### Computed volume per atom, density, minimum direct gap and effective hole mass of crystals of space group C2/m that contain oxygen

The following table reports calculated values of the volume per atom, density, minimum direct gap and effective hole mass for 19 crystals of space group C2/m that contain oxygen, obtained at the r2SCAN level in VASP 6.6.1.

```
crystal    volume per atom (Å³)  density (g/cm³)  minimum direct gap (eV)  hole mass (mₑ)
Si3SnO8                   8.779             5.22                     4.29            1.33
SiGe2SnO8                 9.572             6.07                     2.69            1.39
Ti3SiO8                   9.752             4.25                     1.87            2.08
Al4GeO8                   9.881             3.99                     4.82            4.45
Hf2SiGeO8                10.477             7.74                     2.25            1.70
HfSiSn2O8                10.998             7.20                     3.18            1.69
Sc2Si2O7                 11.567             3.37                     5.12            3.06
Hf2N2O                   11.729            11.35                     2.69            0.95
HfSn3O8                  12.232             7.50                     2.70            1.56
ScInO3                   12.720             5.42                     3.60            2.73
Ca3V2O8                  12.993             3.44                     3.99            2.35
Cu7AgO4                  13.467             6.34                     0.69            0.65
HfCdO3                   13.577             8.29                     3.45            1.57
Ca2TaBiO6                13.992             6.72                     2.86            0.57
YCO                      14.217             4.55                     3.52            2.13
LaAlAg2O4                14.914             6.20                     2.04            0.91
Na2LaYO4                 14.917             4.70                     4.69            1.52
LaAlAu2O4                14.919             8.68                     1.91            0.55
TaPb2BiO6                15.069             9.92                     2.54            0.48
```

TaPb2BiO6 has the smallest effective hole mass in the table, 0.48 mₑ, whereas that of Al4GeO8, 4.45 mₑ, is the largest. Taken together, the entries show the effective hole mass falling as the density grows in most cases, so that a higher density mostly goes with a smaller effective hole mass.

One departure from the trend concerns Hf2SiGeO8 and Si3SnO8. Although the density of Hf2SiGeO8 is higher, at 7.74 g/cm³ compared with 5.22 g/cm³, its effective hole mass is larger, 1.70 mₑ against 1.33 mₑ. Another case runs against the tendency. Although the density of HfCdO3 (8.29 g/cm³) is higher than that of LaAlAg2O4 (6.20 g/cm³), its effective hole mass, at 1.57 mₑ, is larger than the 0.91 mₑ found for LaAlAg2O4. For the 3 crystals that contain germanium, the mean effective hole mass comes to 2.51 mₑ, and for the remaining crystals to 1.51 mₑ.